Below are the volume per atom and minimum direct gap of 10 crystals of space group R-3m. They were calculated with PBE. The program was VASP 6.6.1. Unlike the other columns, the mean atomic mass does not come from the calculations. It is read off the formula.

\begin{tabular}{lrrr}
\hline
crystal & mean atomic mass (u) & volume per atom (Å³) & minimum direct gap (eV) \\
\hline
Ca2PI & 59.5 & 30.09 & 1.94 \\
Mg7Te6Se & 72.5 & 25.78 & 1.05 \\
KBiS2 & 78.0 & 27.87 & 1.77 \\
Zr3Sn3N8 & 53.0 & 13.76 & 1.76 \\
CaMgI2F2 & 59.4 & 33.85 & 3.30 \\
CuBiCl4 & 69.1 & 25.07 & 0.89 \\
Li3InO2 & 27.9 & 15.72 & 1.31 \\
YGa3N4 & 44.3 & 11.03 & 0.81 \\
LaAgO2 & 69.7 & 19.70 & 3.16 \\
CsRbBr2 & 94.5 & 46.82 & 4.21 \\
\hline
\end{tabular}

CsRbBr2 has the largest volume per atom in the table, at 46.82 Å³. YGa3N4 has the smallest, at 11.03 Å³. As a rule, a larger minimum direct gap goes with a larger volume per atom in this table. Compare Zr3Sn3N8 with CuBiCl4. The minimum direct gap is larger for Zr3Sn3N8 (1.76 eV against 0.89 eV). The volume per atom is smaller for Zr3Sn3N8 (13.76 Å³ against 25.07 Å³). This runs against the tendency.